This table collects calculated volume per atom, density and basal-plane lattice thermal conductivity at 300 K for 6 crystals that contain arsenic. The calculations were carried out in UPET 0.3.1 with PET-OMat-S+D3(BJ).

```
crystal       structure  volume per atom (Å³)  density (g/cm³)  basal-plane lattice thermal conductivity at 300 K (W/(m K))
Al5GaAs6           P3m1                22.807             3.97                                                        44.71
Al4Sb2AsP         I-42m                25.081             3.78                                                        31.78
Al2InAsP2         I-4m2                22.710             3.72                                                        31.68
Al3InAs4          I-42m                24.037             4.28                                                        23.04
Al2Ga4Sb3As3       P3m1                25.752             4.96                                                        18.76
Sr2AsI             R-3m                34.921             4.48                                                         2.26
```

On the whole, crystals with a higher density have a lower basal-plane lattice thermal conductivity at 300 K, although the pattern is not perfect. Al5GaAs6 goes against this. Its density is higher than that of Al2InAsP2 (3.97 g/cm³ against 3.72 g/cm³), yet its basal-plane lattice thermal conductivity at 300 K is higher (44.71 W/(m K) against 31.68 W/(m K)). The basal-plane lattice thermal conductivity at 300 K ranges from 2.26 W/(m K) for Sr2AsI up to 44.71 W/(m K) for Al5GaAs6.